Listed below are the densities of 13 crystals that contain tantalum, as calculated with PBE in the unnamed code. It should be kept in mind that the mean atomic mass follows from the formula and is not a calculated result.

| crystal | density (g/cm³) | mean atomic mass (u) |
|---|---|---|
| Ta5W3 (Cm) | 17.40 | 182.03 |
| Ta4W (R-3m) | 16.96 | 181.53 |
| Ta2Sn (I4/mmm) | 13.79 | 160.20 |
| TaIn (rock salt) | 11.06 | 147.88 |
| Ta3P2 (P-3m1) | 11.81 | 120.96 |
| Zr2Ta3O2 (P6/mmm) | 9.18 | 108.19 |
| Sc2Ta3O (R-3m) | 10.57 | 108.13 |
| TaSi (CsCl type) | 11.07 | 104.52 |
| TaO (Pnna) | 12.55 | 98.47 |
| TaCuSe3 (P4mm) | 7.14 | 96.28 |
| Ta2Si2O (P4mm) | 9.98 | 86.81 |
| NaTaO (P-6m2) | 6.29 | 73.31 |
| TaMo2B3 (P-3m1) | 9.82 | 67.55 |

Crystals with a higher mean atomic mass tend to have a higher density as well. Counter to the trend, TaIn shows a density of 11.06 g/cm³, which is lower than the 12.55 g/cm³ found for TaO, even though TaIn has the higher mean atomic mass (147.88 u against 98.47 u). That TaIn is less dense than TaO despite its heavier atoms follows from the volume per atom: 22.2 Å³ for TaIn, compared with 13.0 Å³ for TaO. In the comparison of Zr2Ta3O2 with TaSi, a similar deviation is observed. The higher mean atomic mass is found for Zr2Ta3O2, with 108.19 u against 104.52 u, while the density of Zr2Ta3O2, 9.18 g/cm³, is lower than the 11.07 g/cm³ calculated for TaSi. Although the atoms of Zr2Ta3O2 are heavier, it is less dense than TaSi. This is explained by the room they take up, with a volume per atom of 19.6 Å³ against 15.7 Å³. The highest density in the table is found for Ta5W3 (17.40 g/cm³), and the lowest density for NaTaO (6.29 g/cm³).